Listed below are the minimum direct gap and surface energy of 7 films that contain sulfur. All values were obtained from r2SCAN calculations in VASP 6.6.1.

| crystal | crystal structure | film | minimum direct gap (eV) | surface energy (J/m²) |
|---|---|---|---|---|
| CsCSN(100) | Pnma | 4.0 Å | 4.95 | 0.122 |
| NaLuSeS(100) | I4_1md | 11.2 Å | 2.64 | 0.409 |
| K2S(111) | antifluorite | 4.2 Å | 2.50 | 0.205 |
| LaSO(110) | Cmce | 8.1 Å | 2.42 | 0.979 |
| Pb2TeS(11-20) | R-3m | 8.9 Å | 1.56 | 0.264 |
| CdHgS2(11-20) | R3m | 8.3 Å | 1.48 | 0.329 |
| HgS(110) | zinc blende | 12.5 Å | 0.71 | 0.218 |

The minimum direct gap and the surface energy show no systematic relation here. With 0.979 J/m², the surface energy of LaSO(110) is the highest in the set. With 0.122 J/m², that of CsCSN(100) is the lowest.